Volume per atom, density and density of states near the Fermi level in a set of crystals that contain selenium

Below are the volume per atom, density and density of states near the Fermi level of 12 crystals that contain selenium. They were calculated with PBEsol. The program was GPAW 26.7.0. Mean atomic mass comes directly from the formula. The calculations do not produce it.

\begin{tabular}{lrrrr}
\hline
crystal & mean atomic mass (u) & volume per atom (Å³) & density (g/cm³) & DOS within 0.2 eV of the Fermi level (states/eV per atom) \\
\hline
CuGe3TeSe3 (P4/mmm) & 80.74 & 20.957 & 6.4 & 0.448 \\
LaNbSe4 (P-4m2) & 91.28 & 24.962 & 6.1 & 0.293 \\
Cd2Pb2TeSe2S (P4/mmm) & 119.60 & 25.938 & 7.7 & 0.185 \\
Pd3Pb2Se2 (R-3m) & 127.37 & 20.870 & 10.1 & 0.442 \\
InSe (Pnma) & 96.90 & 25.365 & 6.3 & 0.259 \\
Li2NbVSe6 (P4/m) & 63.16 & 20.982 & 5.0 & 0.411 \\
Zr2HfSe6 (P-3m1) & 92.75 & 22.607 & 6.8 & 0.343 \\
Hg4Te2SeS (C2/m) & 146.07 & 24.402 & 9.9 & 0.525 \\
Cu3BiSe4 (C2/m) & 89.44 & 19.766 & 7.5 & 0.407 \\
BiSe3 (R3m) & 111.47 & 24.631 & 7.5 & 0.693 \\
Hg2SeS (P4/mmm) & 128.05 & 21.732 & 9.8 & 0.446 \\
CuSbSe2 (R3m) & 85.81 & 24.976 & 5.7 & 0.477 \\
\hline
\end{tabular}

- The table shows a tendency. The density mostly grows with the mean atomic mass.
- InSe and Cu3BiSe4 form an exception. InSe has the higher mean atomic mass of the two, with 96.90 u against 89.44 u. Its density, however, is lower, with 6.3 g/cm³ against 7.5 g/cm³.
- InSe has heavier atoms than Cu3BiSe4. One might expect it to be denser. Yet its volume per atom is 25.365 Å³, while that of Cu3BiSe4 is 19.766 Å³. Because density is mean atomic mass over volume per atom, the extra room makes InSe less dense.
- The comparison of LaNbSe4 with CuGe3TeSe3 also runs against the tendency. The mean atomic mass is 91.28 u for LaNbSe4 and 80.74 u for CuGe3TeSe3, so it is higher for LaNbSe4. The density is 6.1 g/cm³ for LaNbSe4 and 6.4 g/cm³ for CuGe3TeSe3, so it is lower for LaNbSe4.
- The lower density of LaNbSe4 comes from the room its atoms take up. Its volume per atom is 24.962 Å³, against 20.957 Å³ for CuGe3TeSe3. This holds although LaNbSe4 has the heavier atoms. Density is the ratio of mean atomic mass to volume per atom.
- The mean density is 9.1 g/cm³ for the 3 crystals that contain sulfur. It is 6.8 g/cm³ for all other crystals.